Listed below are the band gap, lattice parameter c and mean nearest-neighbour distance of 7 crystals of space group Cm that contain phosphorus, each computed at the rSCAN level with VASP.

<table>
<tr><th>crystal</th><th>band gap (eV)</th><th>c (Å)</th><th>mean nearest-neighbour distance (Å)</th></tr>
<tr><td>Ga4As3P</td><td>1.184</td><td>6.872</td><td>2.407</td></tr>
<tr><td>Al4As3P</td><td>1.753</td><td>6.884</td><td>2.414</td></tr>
<tr><td>AlGaIn2P4</td><td>1.577</td><td>6.574</td><td>2.417</td></tr>
<tr><td>AlGaIn3As3P2</td><td>0.836</td><td>5.826</td><td>2.474</td></tr>
<tr><td>WMoSb2P2</td><td>0.000</td><td>5.551</td><td>2.483</td></tr>
<tr><td>In4AsP3</td><td>0.793</td><td>7.274</td><td>2.565</td></tr>
<tr><td>In4As3P</td><td>0.256</td><td>7.414</td><td>2.601</td></tr>
</table>

When the crystals were compared pairwise, the one with the larger mean nearest-neighbour distance usually had the smaller band gap. Compared with Ga4As3P, Al4As3P had a larger mean nearest-neighbour distance (2.414 Å against 2.407 Å) but a larger band gap (1.753 eV against 1.184 eV), contrary to the trend.

The largest mean nearest-neighbour distance in the set belonged to In4As3P, at 2.601 Å, while Ga4As3P had the smallest mean nearest-neighbour distance, at 2.407 Å. In the series Al4As3P 2.414 Å, Ga4As3P 2.407 Å, In4As3P 2.601 Å, where only one element changed down a group, the mean nearest-neighbour distance did not change monotonically.